Calculated values of the Debye temperature, elastic constant C13 and formation energy for 10 crystals of space group P4/mmm that contain oxygen are summarized below. The calculations used PBEsol as implemented in the unnamed code.

\begin{tabular}{lrrr}
\hline
crystal & elastic Debye temperature (K) & C13 (GPa) & formation energy (eV/atom) \\
\hline
HfTiCO & 596.5 & 84.3 & -1.729 \\
Ca2Ni2O5 & 469.0 & 83.5 & -1.773 \\
TiFePb2O6 & 470.8 & 121.5 & -1.777 \\
SrCaRu2O6 & 508.5 & 112.5 & -1.805 \\
Mg2ZnCdO4 & 564.5 & 112.4 & -1.888 \\
Mg2HfTiO6 & 585.8 & 89.8 & -2.586 \\
SrCaO2 & 523.6 & 53.2 & -2.877 \\
BaHf2PbO6 & 437.6 & 87.0 & -2.981 \\
Sr2ScNbO6 & 585.6 & 75.9 & -3.152 \\
Ba2HfTiO6 & 537.2 & 95.1 & -3.315 \\
\hline
\end{tabular}

The highest formation energy in the table belongs to HfTiCO (−1.729 eV/atom), and the lowest to Ba2HfTiO6 (−3.315 eV/atom). The formation energy does not follow the elastic constant C13 in any evident way here.